**Table of mean nearest-neighbour distance, formation energy and density, crystals that contain gallium**

The table gives mean nearest-neighbour distance, formation energy and density of 12 crystals that contain gallium. These are calculated values, obtained with PBEsol in the unnamed code. The mean atomic mass is not a calculated result. It follows from the formula.

```
crystal         structure  mean nearest-neighbour distance (Å)  formation energy (eV/atom)  density (g/cm³)  mean atomic mass (u)
ScAl2GaO6           I-42m                                1.894                      -2.631              4.7                 26.46
Al2Ga3InN6           P31m                                1.931                      -0.775              5.5                 38.50
NbGa2SbO8              Cm                                1.898                      -1.965              5.3                 40.18
Al2GaCo3           P4/mmm                                2.447                      -0.527              7.4                 50.08
Al3Ga2InAs6          P3m1                                2.471                      -0.334              4.6                 65.40
BaMgGa3             I-4m2                                2.812                      -0.423              5.4                 74.16
Al3Ga5InSb3As6       P31m                                2.494                      -0.240              5.0                 75.51
Ga4SiSn3            I-42m                                2.644                       0.082              6.5                 82.89
Ga4B3Sb7              R3m                                2.416                       0.251              5.8                 83.12
AlGa3GeSb2Te           Cm                                2.528                      -0.133              5.1                 84.99
Ga3InTe4            I-42m                                2.847                      -0.186              6.3                104.30
GaTlSe2            I4/mcm                                2.629                      -0.535              7.1                108.01
```

- The trend is positive. Crystals whose mean nearest-neighbour distance is larger usually show a higher mean atomic mass.
- Compare BaMgGa3 and Ga4B3Sb7. Mean nearest-neighbour distance: 2.812 Å and 2.416 Å. Mean atomic mass: 74.16 u and 83.12 u. So BaMgGa3 has the larger mean nearest-neighbour distance but the lower mean atomic mass.
- The same kind of exception occurs for Ga4SiSn3 and AlGa3GeSb2Te. Ga4SiSn3 has the larger mean nearest-neighbour distance, 2.644 Å compared with 2.528 Å. Its mean atomic mass, however, is lower, 82.89 u compared with 84.99 u.